The table below lists ionisation energy, band gap and electron affinity for 14 films with (111) faces, all calculated with HSE06@PBE in GPAW 26.7.0. For the structures, we relied on a prior relaxation with r2SCAN.

```
crystal        crystal structure              film  ionisation energy (eV)  band gap (eV)  electron affinity (eV)
CdF2(111)               fluorite            15.6 Å                     9.9            5.2                   4.713
Cs2SnBr6(111)              Fm-3m            12.5 Å                     7.1            2.7                   4.379
Cs2SeBr6(111)              Fm-3m            12.3 Å                     6.8            2.9                   3.929
Si(111)                  diamond  12.6 Å, H-capped                     5.1            1.6                   3.506
Rb2TeCl6(111)              Fm-3m            12.2 Å                     6.6            3.4                   3.202
Cs2ZrI6(111)               Fm-3m            13.3 Å                     6.2            3.1                   3.078
Mg2Si(111)          antifluorite             7.3 Å                     3.7            1.2                   2.472
K2Te(111)           antifluorite            14.3 Å                     4.0            2.8                   1.292
Rb2S(111)           antifluorite             4.5 Å                     3.6            2.5                   1.114
CaF2(111)               fluorite            18.8 Å                     9.9            8.8                   1.068
SrF2(111)               fluorite            16.6 Å                     9.5            8.5                   1.042
K2S(111)            antifluorite            17.0 Å                     3.9            3.0                   0.973
Li2O(111)           antifluorite            10.5 Å                     5.2            4.3                   0.889
C(111)                   diamond  16.5 Å, H-capped                     4.0            3.3                   0.719
```

On the whole, the ionisation energy follows the band gap: a crystal with a larger band gap usually has a higher ionisation energy. The tendency does not hold for C(111) compared with Cs2SnBr6(111). Although the band gap of C(111) is larger, at 3.3 eV against 2.7 eV, its ionisation energy of 4.0 eV is lower than the 7.1 eV of Cs2SnBr6(111). Of all entries, CaF2(111) has the largest band gap, at 8.8 eV, and Mg2Si(111) the smallest, at 1.2 eV. Averaged over the 3 crystals that contain fluorine, the band gap is 7.5 eV, compared with 2.8 eV for the rest.